We calculated maximum zone-centre phonon frequency without LO shift, elastic constant C11, elastic constant C13 and bulk modulus for 9 crystals of space group P4/mmm that contain selenium. The runs used PBEsol in GPAW. Results are in the table.

```
crystal,"max. phonon at Γ, no LO shift (cm⁻¹)",C11 (GPa),C13 (GPa),bulk modulus (GPa)
GaInSe2,157.36,84.7,50.9,63
ZrPbSeO2,395.03,298.2,27.0,111
SrLi4Se2I2,417.09,42.9,15.9,24
CdPbSe2,128.25,94.1,25.8,60
Sn4Te3Se,117.02,86.0,4.7,49
SnPb3Te3Se,118.45,85.6,6.1,48
Ge2TeSe,101.98,123.5,0.5,62
CaZrSeO2,450.10,316.5,27.0,110
Ba3GeSe4,192.26,73.7,13.2,42
```

The maximum zone-centre phonon frequency without LO shift of CaZrSeO2 is the highest in the set (450.10 cm⁻¹). The maximum zone-centre phonon frequency without LO shift of Ge2TeSe is the lowest (101.98 cm⁻¹). Crystals with a higher elastic constant C13 mostly have a higher maximum zone-centre phonon frequency without LO shift as well. An exception: GaInSe2 has a higher elastic constant C13 than SrLi4Se2I2 (50.9 GPa, 15.9 GPa), but a lower maximum zone-centre phonon frequency without LO shift (157.36 cm⁻¹, 417.09 cm⁻¹). Grouped by whether they contain tellurium: mean maximum zone-centre phonon frequency without LO shift is 112.48 cm⁻¹ for the 3 that do and 290.01 cm⁻¹ for those that do not.